Crystals that contain oxygen: calculated mean nearest-neighbour distance and band gap

The following table gives the mean nearest-neighbour distance and band gap of 12 crystals that contain oxygen, as calculated with PBEsol in GPAW.

| crystal | structure | mean nearest-neighbour distance (Å) | band gap (eV) |
|---|---|---|---|
| SnO | rock salt | 2.51 | 0.00 |
| Fe2O3 | R-3c | 1.88 | 0.00 |
| LaNiO3 | cubic perovskite | 2.05 | 0.00 |
| VFeO3 | R32 | 1.95 | 0.00 |
| Sc3BiSe2O4 | Amm2 | 2.29 | 1.01 |
| NbNO | I4_1md | 1.93 | 1.02 |
| Ta2Sn2O7 | Fd-3m | 2.07 | 1.42 |
| ScAlBi2O6 | C2/m | 1.99 | 1.49 |
| GeSnO3 | cubic perovskite | 2.17 | 1.74 |
| PbZrO3 | P4mm | 2.12 | 2.08 |
| TiSn2O6 | C2 | 1.92 | 2.81 |
| ZrHf3O8 | Amm2 | 2.07 | 4.28 |

No clear relation between the band gap and the mean nearest-neighbour distance was evident in this table.